Calculated values of the ionisation energy, band gap and mean nearest-neighbour distance for 9 films that contain silicon are summarized below. The calculations used PBE as implemented in Quantum ESPRESSO 7.5.

| crystal | crystal structure | film | ionisation energy (eV) | band gap (eV) | mean nearest-neighbour distance (Å) |
|---|---|---|---|---|---|
| SnSiO4(100) | Pmn2_1 | 9.0 Å | 6.3 | 0.3 | 1.8198 |
| MgSiO3(001) | C2/m | 11.1 Å | 6.1 | 2.6 | 1.7032 |
| SiGeN2O(010) | Cc | 8.6 Å | 6.6 | 2.3 | 1.6935 |
| HfSiC2(11-20) | P3m1 | 8.3 Å | 3.6 | 0.7 | 1.9549 |
| TiSiC2(10-10) | P6_3mc | 5.6 Å | 5.2 | 1.0 | 1.8950 |
| Si15Sb2N18(0001) | – | 7 Å, Sb at the surface | 5.2 | 1.5 | 1.8046 |
| Si2GeN4(010) | P2_1/m | 4.5 Å | 5.9 | 0.6 | 1.7066 |
| SiO2(0001) | P3_221 | 9.2 Å | 8.4 | 3.6 | 1.5985 |
| TiSiO4(010) | Cmmm | 15.9 Å | 7.5 | 0.9 | 1.8305 |

The band gap ranges from 0.3 eV for SnSiO4(100) to 3.6 eV for SiO2(0001). Crystals with a larger mean nearest-neighbour distance tend to have a smaller band gap, although the trend is not strict. Compared with Si2GeN4(010), TiSiC2(10-10) has a larger mean nearest-neighbour distance (1.8950 Å versus 1.7066 Å) but a band gap that is larger (1.0 eV versus 0.6 eV), contrary to the general tendency. For MgSiO3(001) and Si2GeN4(010), the mean nearest-neighbour distance is nearly the same, 1.7032 Å and 1.7066 Å, whereas the band gap differs clearly, 2.6 eV compared with 0.6 eV.